# Volume per atom, net spin moment per atom outside the frozen 4f shells and formation energy of crystals of space group Cm

We calculated the volume per atom, net spin moment per atom outside the frozen 4f shells and formation energy of 7 crystals of space group Cm with PBE, running the calculations in VASP 6.6.1. The table gathers the results. Note the difference in origin: the mean atomic mass follows from the formula, not from the calculations.

```json
[
  {"crystal": "SmErFe17C2", "volume per atom (Å³)": 12.62, "net moment per atom, without frozen 4f (μB)": 1.70, "formation energy (eV/atom)": -0.05, "mean atomic mass (u)": 61.48},
  {"crystal": "Dy4MnS7", "volume per atom (Å³)": 21.97, "net moment per atom, without frozen 4f (μB)": 0.00, "formation energy (eV/atom)": -2.09, "mean atomic mass (u)": 77.45},
  {"crystal": "Ho7Mg3Fe2", "volume per atom (Å³)": 25.14, "net moment per atom, without frozen 4f (μB)": 0.00, "formation energy (eV/atom)": -0.04, "mean atomic mass (u)": 111.59},
  {"crystal": "SmErTi2Fe22", "volume per atom (Å³)": 13.02, "net moment per atom, without frozen 4f (μB)": 1.62, "formation energy (eV/atom)": -0.07, "mean atomic mass (u)": 63.15},
  {"crystal": "PrErMn4Co13", "volume per atom (Å³)": 13.15, "net moment per atom, without frozen 4f (μB)": 1.51, "formation energy (eV/atom)": -0.01, "mean atomic mass (u)": 68.11},
  {"crystal": "Sm3Fe9SiGe9", "volume per atom (Å³)": 15.46, "net moment per atom, without frozen 4f (μB)": 0.71, "formation energy (eV/atom)": -0.15, "mean atomic mass (u)": 74.34},
  {"crystal": "Dy11Co4Ge5Sn", "volume per atom (Å³)": 22.92, "net moment per atom, without frozen 4f (μB)": 0.10, "formation energy (eV/atom)": -0.65, "mean atomic mass (u)": 119.29}
]
```

A crystal with a larger volume per atom will, more often than not, have a smaller net spin moment per atom outside the frozen 4f shells. Dy11Co4Ge5Sn and Dy4MnS7 run against this tendency. Dy11Co4Ge5Sn has the larger volume per atom of the two (22.92 Å³ and 21.97 Å³), while its net spin moment per atom outside the frozen 4f shells is larger (0.10 μB and 0.00 μB). If we take only the crystals that contain erbium, there are 3 of them, and their mean net spin moment per atom outside the frozen 4f shells is 1.61 μB. The remaining ones come to 0.20 μB.

It is common for PBE to give slightly larger volumes than measured. The densities are then slightly too low.